**Calculated density and mean nearest-neighbour distance of crystals that contain aluminium**

For 9 crystals that contain aluminium, the table gives the density and mean nearest-neighbour distance as obtained from SevenNet-0 calculations carried out with SevenNet 0.13.0. No calculation enters the mean atomic mass. It follows from the formula of each crystal.

| crystal | mean atomic mass (u) | density (g/cm³) | mean nearest-neighbour distance (Å) |
|---|---|---|---|
| Al2CS (R3m) | 24.5 | 2.61 | 2.05 |
| TiAl (WC type) | 37.4 | 3.71 | 2.85 |
| Al2InBSbP3 (Pmm2) | 49.3 | 3.84 | 2.23 |
| ScAlO3 (I4/mcm) | 24.0 | 4.10 | 1.93 |
| AlGaIn2As4 (Pm) | 78.3 | 4.88 | 2.53 |
| Al2GaInO6 (Pm) | 33.5 | 5.00 | 1.88 |
| Ba2TaAlSe6 (P4/mmm) | 95.6 | 5.80 | 2.74 |
| Al2Au (antifluorite) | 83.6 | 7.47 | 2.63 |
| Al2PdPt (P4/mmm) | 88.9 | 10.03 | 2.67 |

There is a general tendency in the table for the density to be higher when the mean atomic mass is higher. The trend does not hold for TiAl and ScAlO3. With 37.4 u, TiAl has the higher mean atomic mass (against 24.0 u for ScAlO3), but its density is lower: 3.71 g/cm³ against 4.10 g/cm³.

Although the atoms of TiAl are heavier, it is the less dense of the two, because they take up more room: the volume per atom is 16.7 Å³ for TiAl against 9.7 Å³ for ScAlO3. Since density is the mean atomic mass divided by the volume per atom, the larger volume more than offsets the heavier atoms. The highest density in the table belongs to Al2PdPt (10.03 g/cm³), the lowest to Al2CS (2.61 g/cm³).